Minimum direct gap and effective hole mass of crystals of space group Cm: calculated values

Below are the minimum direct gap and effective hole mass of 16 crystals of space group Cm, all calculated with PBE using VASP.

| crystal | minimum direct gap (eV) | hole mass (mₑ) |
|---|---|---|
| MgZnAl4O8 | 3.27 | 3.973 |
| LuIn3O6 | 1.56 | 3.140 |
| Sc2SiSnO7 | 3.93 | 2.124 |
| RbNaAu6S4 | 1.14 | 1.885 |
| Zn3PbTe2SeS | 1.19 | 0.778 |
| Be3HgS4 | 1.83 | 0.649 |
| Y2ScInN4 | 1.37 | 0.552 |
| Al3Ga3In2N8 | 1.28 | 0.528 |
| MgCdSeS | 1.66 | 0.519 |
| LuScTa2Se8 | 0.74 | 0.514 |
| Al5BP6 | 1.20 | 0.411 |
| Zn3Cd5S8 | 1.22 | 0.352 |
| ScIn3N4 | 0.66 | 0.303 |
| Ge6SnTe6Se | 0.46 | 0.265 |
| Ge5SnTe4Se2 | 0.62 | 0.224 |
| Cd5Te3Se2 | 0.39 | 0.121 |

The effective hole mass is largest for MgZnAl4O8 (3.973 mₑ) and smallest for Cd5Te3Se2 (0.121 mₑ). The minimum direct gap and the effective hole mass tend to move together in this set: crystals with a larger minimum direct gap usually have a larger effective hole mass. MgCdSeS does not follow this: its minimum direct gap is larger than that of RbNaAu6S4 (1.66 eV against 1.14 eV), yet its effective hole mass is smaller (0.519 mₑ against 1.885 mₑ). The mean effective hole mass is 3.079 mₑ for the 3 crystals that contain oxygen and 0.546 mₑ for all other crystals in the table.